**Bismuth-doped crystals that contain sulfur compared by gap between filled and empty levels, distance to the site's neighbours and change in volume per atom**

We report here the gap between filled and empty levels, distance to the site's neighbours and change in volume per atom of 13 bismuth-doped crystals that contain sulfur. Each value comes from an r2SCAN+D3(BJ) calculation run in the unnamed code.

```
crystal,crystal structure,defect,gap between filled and empty levels (eV),mean distance to neighbours (Å),change in volume (%)
Ga2TeS2,I4_1md,"Bi-doped, cell of 40 atoms",1.15,2.7050,0.2
As2S3,P2_1/c,"Bi-doped, cell of 40 atoms",1.99,2.5828,0.9
In2S3,R-3c,"Bi-doped, cell of 40 atoms",1.03,2.7639,1.5
GeS2,Ibam,"Bi-doped, cell of 36 atoms",0.35,2.5878,1.5
Sb2AsS2,C2/m,"Bi-doped, cell of 30 atoms",0.38,2.8576,2.5
HfS2,CdI2 type,"Bi-doped, cell of 27 atoms",0.00,3.0258,2.7
Cu2ZnSnS4,I-4,"Bi-doped, cell of 32 atoms",0.00,2.6479,2.8
HfS3,P2_1/m,"Bi-doped, cell of 32 atoms",0.25,2.9253,2.8
CdSbS2Br,C2/m,"Bi-doped, cell of 30 atoms",0.00,2.8341,3.3
MoS2,R3m,"Bi-doped, cell of 36 atoms",0.00,2.6644,3.8
CuInS2,I-42d,"Bi-doped, cell of 32 atoms",0.37,2.7839,3.9
MoSeS,P6_3mc,"Bi-doped, cell of 24 atoms",0.00,2.6779,5.3
WMoSeS3,P3m1,"Bi-doped, cell of 24 atoms",0.00,2.6240,5.5
```

The 3 crystals that contain molybdenum have a mean gap between filled and empty levels of 0.00 eV, the others one of 0.55 eV. There is a general tendency for the change in volume per atom to be smaller in crystals whose gap between filled and empty levels is larger. Not every pair follows the rule. For Bi-doped CuInS2 the gap between filled and empty levels is 0.37 eV and for Bi-doped HfS2 it is 0.00 eV, yet the change in volume per atom of Bi-doped CuInS2 (3.9 %) is larger than that of Bi-doped HfS2 (2.7 %).